I calculated the net spin moment per atom, density and mean nearest-neighbour distance of 7 crystals that contain niobium with PBEsol in VASP 6.6.1, and the table below lists the results.

```
crystal     structure  net moment per atom (μB)  density (g/cm³)  mean nearest-neighbour distance (Å)
Li2Nb3MnO8        R3m                       0.1            4.990                                2.000
Li3NbCu4O8       C2/m                       0.1            5.386                                1.986
ZrTiNb2O8        Pmm2                       0.0            6.041                                2.003
ZrHfTiNbO8       Pmmm                       0.0            6.295                                2.026
NbV4MoC6        P-6m2                       0.0            6.675                                2.118
Nb2CrN3         P-6m2                       0.2            7.978                                2.122
Hf2TiNbO8          P1                       0.1            8.060                                2.027
```

Crystals with a larger mean nearest-neighbour distance mostly have a higher density as well, though not in every case. One exception is Li2Nb3MnO8: its mean nearest-neighbour distance is larger than that of Li3NbCu4O8 (2.000 Å against 1.986 Å), yet its density is lower (4.990 g/cm³ against 5.386 g/cm³). The mean nearest-neighbour distance of Nb2CrN3, 2.122 Å, is the largest mean nearest-neighbour distance here, while that of Li3NbCu4O8, 1.986 Å, is the smallest mean nearest-neighbour distance. For ZrHfTiNbO8 and Hf2TiNbO8 the mean nearest-neighbour distance is almost the same (2.026 Å, 2.027 Å). The density is not: 6.295 g/cm³ for ZrHfTiNbO8, 8.060 g/cm³ for Hf2TiNbO8.